In the following table you will find 9 crystals that contain silicon together with their bulk modulus, mean nearest-neighbour distance and Young's modulus. All of these numbers were calculated with MACE-MPA-0 in MACE 0.3.16.

```
crystal       structure  bulk modulus (GPa)  mean nearest-neighbour distance (Å)  Young's modulus (GPa)
Mg3Si2GeP6         P31m                  53                                2.307                  43.00
Li2CdSiTe4          I-4                  24                                2.647                  27.04
SiGeSn2O8          Cmm2                 200                                1.887                 291.13
CrSi2            I4/mmm                 208                                2.477                 352.34
Si4SnC5             R3m                 190                                1.918                 307.19
Ni4Pt4Si5Ge3         Pm                 154                                2.367                 164.94
VSi4C5             Imm2                 194                                1.904                 263.34
ZrHfTi2Si4           Pm                 155                                2.522                 237.33
SiSn               Imm2                  56                                2.545                  49.20
```

The highest bulk modulus in the table belongs to CrSi2, at 208 GPa, and the lowest to Li2CdSiTe4, at 24 GPa. Crystals with a higher Young's modulus mostly have a higher bulk modulus as well. Compare Si4SnC5 with SiGeSn2O8. Although Si4SnC5 has the higher Young's modulus, 307.19 GPa against 291.13 GPa, its bulk modulus of 190 GPa is lower than that of SiGeSn2O8, 200 GPa.